Using WC calculations run in PySCF, the band gaps were determined for 12 crystals that contain tellurium. The results are shown below. The geometries were taken from an earlier relaxation with r2SCAN. The column for the mean atomic mass requires no calculation, as its values are determined by the chemical formula alone. Compared with measurement, band gaps from WC are usually too small.

| crystal | band gap (eV) | mean atomic mass (u) |
|---|---|---|
| CdHgTeSe (P3m1) | 0.000 | 129.9 |
| Zn2PbTe2Se (Cm) | 0.376 | 112.0 |
| Cs4TeS (R-3m) | 1.796 | 115.2 |
| K2Te (antifluorite) | 2.058 | 68.6 |
| CdTe (zinc blende) | 0.523 | 120.0 |
| Ba2TeS (R-3m) | 1.453 | 108.6 |
| BiTe (rock salt) | 0.000 | 168.3 |
| HgPb2TeSe2 (Immm) | 0.000 | 150.1 |
| Cd6TeSeS4 (P3m1) | 0.000 | 84.1 |
| BiTe (P6_3/mmc) | 0.000 | 168.3 |
| Al2Ag2TeSe3 (C2) | 1.045 | 79.3 |
| AlAgTeSe (I2_12_12_1) | 0.990 | 85.4 |

Although the mean atomic mass of Cd6TeSeS4 (84.1 u) is close to that of AlAgTeSe (85.4 u), the band gap is 0.000 eV for the one and 0.990 eV for the other. Sorting the crystals by mean atomic mass reveals a general tendency for the band gap to be smaller where the mean atomic mass is higher. Comparing Cs4TeS with Cd6TeSeS4 shows a departure from the tendency: Cs4TeS has the higher mean atomic mass (115.2 u versus 84.1 u) but the larger band gap (1.796 eV versus 0.000 eV).